### Surface energy and mean nearest-neighbour distance for a set of films with (100) faces that contain tellurium

Calculations with UPET at the PET-OMat-S level furnish the surface energy and mean nearest-neighbour distance of the 17 films with (100) faces that contain tellurium collected in the following table.

| crystal | crystal structure | film | surface energy (J/m²) | mean nearest-neighbour distance (Å) |
|---|---|---|---|---|
| CuAgAs2Te2(100) | Pmn2_1 | 4.4 Å | 0.23 | 2.492 |
| Rh3Te2(100) | Cmcm | 3.7 Å | 0.55 | 2.529 |
| Zn4CdTe4Se(100) | Imm2 | 4.3 Å | 0.18 | 2.555 |
| MgZn4Te4Se(100) | Imm2 | 4.4 Å | 0.20 | 2.564 |
| Cu2SnTe3(100) | Imm2 | 4.3 Å | 0.27 | 2.572 |
| RhTe2(100) | Pnnm | 13.5 Å | 0.74 | 2.612 |
| Cd2TeSe(100) | Pmn2_1 | 8.9 Å | 0.17 | 2.687 |
| ZnCdHgTe3(100) | Imm2 | 4.5 Å | 0.13 | 2.705 |
| MgZn2Hg2Te5(100) | I-4m2 | 6.7 Å | 0.20 | 2.721 |
| MnCdTe2(100) | Pmn2_1 | 9.2 Å | 0.21 | 2.730 |
| Pb4TeSeS2(100) | C2/m | 7.0 Å | 0.54 | 2.777 |
| ZrMoTe8(100) | P422 | 13.1 Å | 0.11 | 2.871 |
| ZrWTe8(100) | P422 | 19.4 Å | 0.06 | 2.873 |
| TaTe4(100) | P4/mcc | 6.6 Å | 0.05 | 2.879 |
| BaHfTe3(100) | Pnma | 12.0 Å | 0.30 | 2.949 |
| LaSbTe(100) | P4/nmm | 10.9 Å | 0.77 | 3.148 |
| ThSbTe(100) | P4/nmm | 10.9 Å | 0.72 | 3.191 |

At 0.77 J/m², the surface energy of LaSbTe(100) is the highest in the table, whereas that of TaTe4(100), at 0.05 J/m², is the lowest. As far as these crystals are concerned, the surface energy and the mean nearest-neighbour distance seem to vary independently.